Computed maximum gap near the Fermi level, distance to the site's neighbours, change in volume per atom and substitution energy for gallium-doped crystals

For 10 gallium-doped crystals, the table gives the maximum gap near the Fermi level, distance to the site's neighbours, change in volume per atom and substitution energy. These are calculated values, obtained with PBEsol in VASP.

| crystal | crystal structure | defect | max. gap near the Fermi level (eV) | mean distance to neighbours (Å) | change in volume (%) | substitution energy (eV) |
|---|---|---|---|---|---|---|
| Pb5Se4S | R-3m | Ga-doped, cell of 30 atoms | 0.3 | 2.85 | −2.1 | 0.868 |
| MgCdHgS3 | P3m1 | Ga-doped, cell of 24 atoms | 0.8 | 2.32 | −0.8 | −0.458 |
| YScInN3 | P3m1 | Ga-doped, cell of 24 atoms | 1.0 | 2.26 | −1.9 | −0.146 |
| ZrSiC2 | R3m | Ga-doped, cell of 28 atoms | 1.0 | 2.13 | 1.2 | 1.595 |
| SiC | zinc blende | Ga-doped, cell of 32 atoms | 1.3 | 2.00 | 1.2 | 2.552 |
| Sr2SnS4 | Ama2 | Ga-doped, cell of 28 atoms | 2.4 | 2.29 | −1.8 | 0.707 |
| Mg2ZnO3 | P-3m1 | Ga-doped, cell of 24 atoms | 2.6 | 2.14 | 2.1 | 1.374 |
| CaCdC2O6 | R-3 | Ga-doped, cell of 40 atoms | 3.4 | 1.76 | 3.0 | 2.826 |
| ScAlO3 | R3c | Ga-doped, cell of 40 atoms | 4.7 | 1.99 | 1.2 | 3.104 |
| KMgF3 | cubic perovskite | Ga-doped, cell of 40 atoms | 4.7 | 2.09 | 2.7 | 5.419 |

Of all the crystals listed, Ga-doped CaCdC2O6 has the largest change in volume per atom (3.0 %) and Ga-doped Pb5Se4S the smallest (−2.1 %). Crystals with a larger change in volume per atom mostly have a smaller distance to the site's neighbours, though the trend is not strict. One exception is Ga-doped MgCdHgS3, with a change in volume per atom of −0.8 % and a distance to the site's neighbours of 2.32 Å, compared with Ga-doped YScInN3, with a change in volume per atom of −1.9 % and a distance to the site's neighbours of 2.26 Å. Its change in volume per atom is larger, but its distance to the site's neighbours is larger.